Each row holds one of 6 crystals of space group Amm2. The columns give mean nearest-neighbour distance and minimum direct gap. The values come from calculations with vdW-DF-C09 in SIESTA.

| crystal | mean nearest-neighbour distance (Å) | minimum direct gap (eV) |
|---|---|---|
| BaTiO3 | 2.0877 | 2.3 |
| KLaTi2O6 | 2.0940 | 2.1 |
| WMoO6 | 1.8123 | 1.1 |
| BaSn2PbO6 | 2.1835 | 1.1 |
| Al4SbAs3 | 2.4998 | 0.8 |
| SnPbSeS | 2.7564 | 0.6 |

- At 2.7564 Å, SnPbSeS has the largest mean nearest-neighbour distance in the table. At the other end stands WMoO6, with 1.8123 Å.
- The table shows a tendency. As the mean nearest-neighbour distance grows, the minimum direct gap mostly falls.
- The tendency fails for KLaTi2O6 and WMoO6. The mean nearest-neighbour distance is 2.0940 Å for KLaTi2O6 and 1.8123 Å for WMoO6. The minimum direct gap is 2.1 eV for KLaTi2O6 and 1.1 eV for WMoO6, so that of KLaTi2O6 is larger.